## Calculated surface energy, work function and density of states near the Fermi level of films with (0001) faces

The surface energy, work function and density of states near the Fermi level of 7 films with (0001) faces were calculated with PBEsol in VASP, and the results are collected in the following table.

| crystal | crystal structure | film | surface energy (J/m²) | work function (eV) | DOS within 0.2 eV of the Fermi level (states/eV per atom) |
|---|---|---|---|---|---|
| Na(0001) | hcp | 12.4 Å | 0.231 | 3.04 | 0.50 |
| Ti2O3(0001) | R-3c | 9.3 Å | 1.840 | 3.18 | 1.01 |
| Li(0001) | R-3m | 14.9 Å | 0.553 | 3.32 | 0.52 |
| ZrTi3(0001) | P6_3/mmc | 4.7 Å | 1.794 | 3.86 | 1.61 |
| Ag(0001) | P6_3/mmc | 7.0 Å | 1.037 | 4.73 | 0.30 |
| Cu(0001) | P6_3/mmc | 10.3 Å | 1.611 | 4.92 | 0.33 |
| Ni(0001) | hcp | 14.1 Å | 2.206 | 5.23 | 2.00 |

Surface energy and density of states near the Fermi level are positively correlated in this set: crystals whose surface energy is higher mostly have a higher density of states near the Fermi level. The trend does not hold for Ag(0001) and Na(0001). Although the surface energy of Ag(0001), 1.037 J/m², is higher than that of Na(0001), 0.231 J/m², the density of states near the Fermi level of Ag(0001) (0.30 states/eV per atom) is lower than that of Na(0001) (0.50 states/eV per atom).